Band gap, density and mean nearest-neighbour distance of crystals of space group P2_1/c

We calculated the band gap, density and mean nearest-neighbour distance of 8 crystals of space group P2_1/c with r2SCAN+D4, using the unnamed code, and the results are collected in the following table.

| crystal | band gap (eV) | density (g/cm³) | mean nearest-neighbour distance (Å) |
|---|---|---|---|
| H4CSN2 | 4.69 | 1.365 | 1.142 |
| CaMgO4 | 4.17 | 3.231 | 1.715 |
| C5F4 | 3.25 | 2.091 | 1.339 |
| CaBeO4 | 2.84 | 3.355 | 1.667 |
| H3C4S | 2.73 | 1.494 | 1.197 |
| HC5SIO | 1.16 | 2.665 | 1.393 |
| H9C14NO | 0.63 | 1.486 | 1.149 |
| BeInN | 0.00 | 5.777 | 1.876 |

The density is highest for BeInN (5.777 g/cm³) and lowest for H4CSN2 (1.365 g/cm³). For most of the crystals, a larger mean nearest-neighbour distance goes together with a higher density. Not all crystals follow this pattern. The mean nearest-neighbour distance is larger for CaMgO4 (1.715 Å) than for CaBeO4 (1.667 Å), whereas the density of CaMgO4 (3.231 g/cm³) is lower than that of CaBeO4 (3.355 g/cm³). For the 5 crystals that contain carbon, the mean density amounts to 1.820 g/cm³. The remaining crystals average 4.121 g/cm³.